We calculated the lattice parameter b and Poisson's ratio of 9 crystals of space group Cmmm that contain oxygen with PBE, using GPAW, and collected the results in the table below.

| crystal | b (Å) | Poisson's ratio |
|---|---|---|
| Zr3GeO8 | 6.79 | 0.2853 |
| TiSnO4 | 6.72 | 0.2831 |
| HfGeO4 | 6.72 | 0.2781 |
| GeSnO4 | 6.64 | 0.2771 |
| MnSnO4 | 6.61 | 0.2995 |
| HfSiO4 | 6.59 | 0.2794 |
| TiGeO4 | 6.51 | 0.2637 |
| TiSiO4 | 6.37 | 0.2486 |
| SiGeO4 | 6.21 | 0.2332 |

Of all entries, MnSnO4 has the highest Poisson's ratio (0.2995) and SiGeO4 the lowest Poisson's ratio (0.2332). Crystals with a higher Poisson's ratio tend to have a larger lattice parameter b as well. The tendency does not hold for MnSnO4 and HfGeO4. With 0.2995, MnSnO4 has a higher Poisson's ratio than HfGeO4 (0.2781), while its lattice parameter b, 6.61 Å, is smaller than that of HfGeO4 (6.72 Å). Likewise, HfSiO4 has a higher Poisson's ratio than GeSnO4, at 0.2794 against 0.2771, and still a smaller lattice parameter b, at 6.59 Å against 6.64 Å. The 3 crystals that contain silicon have a mean Poisson's ratio of 0.2537, the rest one of 0.2811. Here is a series in which a single element moves down its group: TiSiO4 0.2486, TiGeO4 0.2637, TiSnO4 0.2831. The Poisson's ratio goes up at every step.